Crystals that contain bismuth compared by band gap and mean nearest-neighbour distance

This entry collects calculated values of the band gap and mean nearest-neighbour distance for 9 crystals that contain bismuth. All calculations were carried out in Quantum ESPRESSO at the rVV10 level.

```
crystal              band gap (eV)  mean nearest-neighbour distance (Å)
Hg3BiSbS2Cl8 (Cm)             2.66                                 2.59
YBi2ClO4 (P4/mmm)             1.24                                 2.42
LaBi2ClO4 (P4/mmm)            1.13                                 2.45
Bi2Te2Se (Cm)                 0.25                                 3.07
Bi4TeSe5 (Cm)                 0.19                                 2.97
Bi2Te3 (R3m)                  0.17                                 3.15
LaBi (rock salt)              0.00                                 3.34
Ge2BiSbSe5 (P3m1)             0.00                                 2.81
Au2Bi (cubic Laves)           0.00                                 3.05
```

Among the crystals listed, LaBi has the largest mean nearest-neighbour distance, at 3.34 Å, and YBi2ClO4 the smallest, at 2.42 Å. The band gap and the mean nearest-neighbour distance tend to move in opposite directions: where the band gap is larger, the mean nearest-neighbour distance is mostly smaller. Bi2Te2Se and Ge2BiSbSe5 illustrate that the relation is not strict: Bi2Te2Se has the larger band gap of the two (0.25 eV against 0.00 eV), yet the larger mean nearest-neighbour distance (3.07 Å against 2.81 Å).